For 12 crystals of space group Cm that contain oxygen I calculated the net spin moments per atom with r2SCAN, running the calculations in VASP. The results are in the table that follows. The geometries were fixed in advance by a relaxation with PBE+U, and these calculations used them as they were. The column for mean atomic mass needs no calculation. It follows from the formula of each crystal.

| crystal | mean atomic mass (u) | net moment per atom (μB) |
|---|---|---|
| Ca2VCoO6 | 28.60 | 0.00 |
| Rb4VSbO5 | 54.05 | 0.00 |
| KCoSn3O8 | 44.78 | 0.00 |
| Al6Co2B4O17 | 20.52 | 0.00 |
| SrMg3Ni2O6 | 31.16 | 0.00 |
| Co5RuO8 | 37.41 | 0.06 |
| Ta2MnFeO8 | 50.06 | 0.08 |
| LiCr3Al8O17 | 22.44 | 0.10 |
| Mg3Cr8FeO16 | 28.60 | 0.14 |
| Rb6FeNiO5 | 54.41 | 0.15 |
| Ba5Cr3Fe2O14 | 49.10 | 0.25 |
| NbMn7O12 | 33.47 | 1.50 |

There is no clear tendency linking the net spin moments per atom and the mean atomic masses of these crystals.